The table below lists density, formation energy and volume per atom for 8 crystals that contain indium, calculated with PET-OMat-S in UPET. Note on the mass column: it is determined by the formula and involves no calculation.

| crystal | structure | density (g/cm³) | formation energy (eV/atom) | mean atomic mass (u) | volume per atom (Å³) |
|---|---|---|---|---|---|
| Ga2InAuSb4 | Pmm2 | 6.18 | -0.05 | 117 | 31.505 |
| AlIn4Sb2As3 | Cm | 5.14 | -0.20 | 95 | 30.835 |
| CaIn | I4/mmm | 4.48 | -0.49 | 77 | 28.698 |
| ScInSeS2 | P2/m | 4.24 | -0.97 | 61 | 23.718 |
| InCuSeS | P1 | 5.11 | -0.44 | 72 | 23.511 |
| AlGa2InP4 | P3m1 | 3.78 | -0.40 | 51 | 22.225 |
| InNi2Cu | Amm2 | 9.21 | -0.06 | 74 | 13.336 |
| ScGaInN3 | C2/m | 6.54 | -0.52 | 45 | 11.485 |

Mean atomic mass tends to follow volume per atom: the entries with a larger volume per atom mostly show a higher mean atomic mass. ScInSeS2 goes against this: its volume per atom is larger than that of InNi2Cu (23.718 Å³ against 13.336 Å³), yet its mean atomic mass is lower (61 u against 74 u). The volume per atom of Ga2InAuSb4 is the largest in the set (31.505 Å³), and that of ScGaInN3 is the smallest (11.485 Å³).